# Reading a table of crystals of three elements: formation energy and mean nearest-neighbour distance

The table below lists the formation energy and mean nearest-neighbour distance of 15 crystals of three elements, all calculated with r2SCAN in the unnamed plane-wave code.

| crystal | structure | formation energy (eV/atom) | mean nearest-neighbour distance (Å) |
|---|---|---|---|
| TiTa2W | Heusler | -0.009 | 2.8095 |
| TiPd3Si8 | Pm-3m | -0.083 | 2.5131 |
| LiGaGe | P6_3mc | -0.319 | 2.5916 |
| Sn4Se3S | Pmmm | -0.403 | 2.9649 |
| Ga3In2P5 | I-4m2 | -0.438 | 2.4118 |
| Al2PtMo | P4/mmm | -0.607 | 2.6789 |
| ThIrPb | P-62m | -0.743 | 2.9525 |
| ZrSn3S8 | R-3m | -0.788 | 2.5788 |
| TiMoN2 | P4/mmm | -1.049 | 2.1362 |
| Ti3CN2 | P-3m1 | -1.672 | 2.1199 |
| ZrHfN2 | Pmmn | -1.888 | 2.2670 |
| Li3PO4 | Pnma | -2.587 | 1.6845 |
| HfV3O8 | Pm | -2.814 | 1.7934 |
| BaReF6 | R-3m | -3.117 | 2.0637 |
| BaZrO3 | I4/mcm | -3.600 | 2.2671 |

The formation energy and the mean nearest-neighbour distance broadly rise together: the crystals with a higher formation energy are, for the most part, those with a larger mean nearest-neighbour distance. This does not hold for every pair. Although the formation energy of TiPd3Si8 (-0.083 eV/atom) is higher than that of ThIrPb (-0.743 eV/atom), the mean nearest-neighbour distance of TiPd3Si8 is smaller: 2.5131 Å against 2.9525 Å. Likewise, Ti3CN2 has a higher formation energy than BaZrO3 (-1.672 eV/atom and -3.600 eV/atom respectively), while its mean nearest-neighbour distance is smaller (2.1199 Å and 2.2671 Å). Splitting the table, the mean formation energy is -3.000 eV/atom for the 3 crystals that contain oxygen and -0.926 eV/atom for the remaining ones. Of all the crystals listed, TiTa2W has the highest formation energy (-0.009 eV/atom) and BaZrO3 the lowest (-3.600 eV/atom).